Values of electron affinity, minimum direct gap, ionisation energy and surface energy for 7 films with (101) faces are given below. They were computed with the unnamed code using HSE06.

```
crystal         crystal structure    film  electron affinity (eV)  minimum direct gap (eV)  ionisation energy (eV)  surface energy (J/m²)
YVO4(101)                  I4_1/a   9.1 Å                   2.238                    4.836                   7.003                  0.928
SrAlGaSe4(101)             P4/nbm   7.2 Å                   3.372                    2.919                   6.292                  0.572
CaMoO4(101)                I4_1/a   9.5 Å                   1.862                    5.389                   7.244                  0.536
CaWO4(101)                 I4_1/a   4.7 Å                   1.700                    6.607                   8.307                  0.403
LaNbO4(101)                I4_1/a   4.9 Å                   1.933                    5.777                   7.710                  0.766
Ba3Lu2O6(101)              I4/mmm  12.6 Å                   1.068                    3.905                   4.944                  0.647
BeO(101)                 P4_2/mnm   4.6 Å                   1.397                    6.923                   8.320                  1.619
```

In most cases, the larger the minimum direct gap, the higher the ionisation energy. Ba3Lu2O6(101) departs from the tendency relative to SrAlGaSe4(101): minimum direct gap 3.905 eV against 2.919 eV, ionisation energy 4.944 eV against 6.292 eV. Its ionisation energy is thus lower although its minimum direct gap is larger. The largest value of minimum direct gap belongs to BeO(101) (6.923 eV), the smallest to SrAlGaSe4(101) (2.919 eV).